**Maximum gap near the Fermi level, maximum atomic spin moment, substitution energy and distance to the site's neighbours for a set of point defects in crystals that contain oxygen**

The following table summarises the maximum gap near the Fermi level, maximum atomic spin moment, substitution energy and distance to the site's neighbours obtained so far for 11 point defects in crystals that contain oxygen. Every value comes from a calculation with PBEsol, run in the unnamed code.

\begin{tabular}{lrrrrrr}
\hline
crystal & crystal structure & defect & max. gap near the Fermi level (eV) & max. spin moment of an atom (μB) & substitution energy (eV) & mean distance to neighbours (Å) \\
\hline
LuScSi2O7 & C2 & N-doped, cell of 33 atoms & 3.425 & 0.5 & 5.2 & 1.70 \\
GeO2 & P3\_121 & Zn-doped, cell of 27 atoms & 2.811 & 0.4 & 5.4 & 1.87 \\
TaNbO5 & P2/m & H-doped, cell of 28 atoms & 2.702 & 0.1 & 4.4 & 1.92 \\
MgZnO2 & P3m1 & Cu-doped, cell of 32 atoms & 0.790 & 0.6 & 2.6 & 1.98 \\
Hf3SiO8 & Immm & Nb-doped, cell of 48 atoms & 2.551 & 0.3 & 0.1 & 2.03 \\
TiO2 & P6\_222 & Yb-doped, cell of 27 atoms & 3.234 & 0.9 & 3.7 & 2.06 \\
NiO & R-3m & Mn-doped, cell of 28 atoms & 0.411 & 3.8 & -1.4 & 2.09 \\
Ba2ZrSnO6 & P4/mmm & N-doped, cell of 40 atoms & 2.385 & 0.6 & 5.3 & 2.11 \\
Li2O & antifluorite & P-doped, cell of 48 atoms & 3.056 & 0.4 & 7.3 & 2.27 \\
ZrO2 & P2\_1/c & Cd-doped, cell of 24 atoms & 3.552 & 0.4 & 11.0 & 2.28 \\
NaMgBO3 & C2/c & Pb-doped, cell of 36 atoms & 2.192 & 0.2 & 3.7 & 2.63 \\
\hline
\end{tabular}

The distance to the site's neighbours ranges from 1.70 Å for N-doped LuScSi2O7 up to 2.63 Å for Pb-doped NaMgBO3. Within this set, the distance to the site's neighbours does not follow the substitution energy in any recognisable way. N-doped LuScSi2O7 and N-doped Ba2ZrSnO6 have almost the same substitution energy (5.2 eV and 5.3 eV), yet their distance to the site's neighbours differs clearly, at 1.70 Å and 2.11 Å.